Calculated outward shift of the neighbours and defect formation energy for aluminium vacancies

The table below lists the outward shift of the neighbours and defect formation energy of 9 aluminium vacancies, calculated with PET-OMat-S in UPET.

\begin{tabular}{lrrrr}
\hline
crystal & crystal structure & defect & mean outward shift of neighbours (Å) & defect formation energy (eV) \\
\hline
Al2GaN3 & P6\_3mc & Al vacancy (site 2 of 2), cell of 47 atoms & 0.222 & 8.66 \\
Al2O3 & C2/m & Al vacancy (4-fold site), cell of 29 atoms & 0.120 & 11.94 \\
Al4InN5 & R-3m & Al vacancy (site 2 of 2), cell of 39 atoms & 0.089 & 7.29 \\
Al2AsP & R3m & Al vacancy (next to 1 As and 3 P), cell of 27 atoms & -0.043 & 4.89 \\
Ta3Al5 & Pmmm & Al vacancy (site 2 of 4), cell of 31 atoms & -0.046 & 1.61 \\
AlIn3As2P2 & Pm & Al vacancy, cell of 31 atoms & -0.140 & 4.11 \\
AlAs & wurtzite & Al vacancy, cell of 71 atoms & -0.200 & 3.62 \\
LiAl & Fd-3m & Al vacancy, cell of 31 atoms & -0.215 & 0.92 \\
Al6Sb2As3P & Cm & Al vacancy (site 2 of 6), cell of 35 atoms & -0.287 & 3.43 \\
\hline
\end{tabular}

The crystals the Al vacancy in Al2O3 and the Al vacancy in LiAl mark the two ends of the range in defect formation energy, with 11.94 eV and 0.92 eV, respectively. In general, the defect formation energy is higher where the outward shift of the neighbours is larger. The trend does not hold for all pairs. The outward shift of the neighbours of the Al vacancy in Ta3Al5 is larger than that of the Al vacancy in AlAs (-0.046 Å against -0.200 Å), but its defect formation energy is lower (1.61 eV against 3.62 eV).

Only neutral defects are treated, and the pure elements serve as the reservoir for exchanged atoms.